### Mean nearest-neighbour distance, estimated Vickers hardness and bulk modulus computed for crystals of three elements

Using UPET 0.3.1 at the PET-OMat-S+D3(BJ) level, we obtain the mean nearest-neighbour distance, estimated Vickers hardness and bulk modulus for 9 crystals of three elements. The table below summarizes them.

```
crystal    structure  mean nearest-neighbour distance (Å)  estimated Vickers hardness (GPa)  bulk modulus (GPa)
GaIn2Sb3       I-4m2                                2.754                              3.10                44.4
GaInSb2       Pmc2_1                                2.700                              3.33                44.3
Al5Ga3Sb8         Cm                                2.659                              4.34                51.3
Ga2AsP            Cm                                2.383                              6.66                74.4
Al5AsP4          I-4                                2.369                              6.84                84.9
Ge3Sn3N8          R3                                1.900                              7.96               120.2
Ge2SnN4       P2_1/m                                1.872                              9.22               154.2
SiSn3C4        P-43m                                2.018                             15.23               149.3
Si5CN8           I-4                                1.644                             26.71               273.6
```

As a rule, though not without exception, the crystals with the larger mean nearest-neighbour distance show the lower bulk modulus. One exception concerns GaIn2Sb3 and GaInSb2: GaIn2Sb3 has the larger mean nearest-neighbour distance, 2.754 Å compared with 2.700 Å, but its bulk modulus, 44.4 GPa, is higher than the 44.3 GPa of GaInSb2. The mean bulk modulus is 182.7 GPa among the 3 crystals that contain nitrogen and 74.8 GPa among the others. Si5CN8 shows the highest bulk modulus in the table (273.6 GPa), while GaInSb2 shows the lowest (44.3 GPa).